### Change in volume per atom and distance to the site's neighbours of point defects in crystals that contain aluminium

Below are the change in volume per atom and distance to the site's neighbours of 11 point defects in crystals that contain aluminium. They were calculated with tblite 0.8.0, using GFN1-xTB.

<table>
<tr><th>crystal</th><th>crystal structure</th><th>defect</th><th>change in volume (%)</th><th>mean distance to neighbours (Å)</th></tr>
<tr><td>Al2Ga3As4P</td><td>R3m</td><td>6.25% S</td><td>0.905</td><td>2.4737</td></tr>
<tr><td>AlGa2As3</td><td>P3m1</td><td>Se-doped, cell of 24 atoms</td><td>2.673</td><td>2.4893</td></tr>
<tr><td>GaAlP2</td><td>R3m</td><td>As-doped, +4.5% biaxial strain in the (0001) plane, cell of 28 atoms</td><td>0.062</td><td>2.5046</td></tr>
<tr><td>AlP</td><td>I-4m2</td><td>Zn-doped, −2% biaxial strain in the (001) plane, cell of 32 atoms</td><td>0.720</td><td>2.5170</td></tr>
<tr><td>AlGa2As2P</td><td>I-4m2</td><td>Zn-doped, cell of 30 atoms</td><td>0.867</td><td>2.5481</td></tr>
<tr><td>Al2InP3</td><td>P3m1</td><td>Sn-doped, −2.4% biaxial strain in the (0001) plane, cell of 24 atoms</td><td>0.319</td><td>2.5545</td></tr>
<tr><td>AlAs</td><td>zinc blende</td><td>6.25% Bi</td><td>3.863</td><td>2.5910</td></tr>
<tr><td>AlGaAsP</td><td>P3m1</td><td>In-doped, cell of 32 atoms</td><td>0.533</td><td>2.6177</td></tr>
<tr><td>Al2AsP</td><td>R3m</td><td>Te-doped, cell of 28 atoms</td><td>3.674</td><td>2.6432</td></tr>
<tr><td>GaAlAs2</td><td>F-43m</td><td>12.5% Sn</td><td>0.389</td><td>2.7061</td></tr>
<tr><td>Al6GaSbP6</td><td>R3m</td><td>Hg-doped, cell of 42 atoms</td><td>0.570</td><td>2.7901</td></tr>
</table>

AlAs with 6.25% Bi had the largest change in volume per atom in the table (3.863 %), and As-doped GaAlP2 had the smallest change in volume per atom (0.062 %). Comparing distance to the site's neighbours with change in volume per atom for these crystals gave no clear tendency in either direction.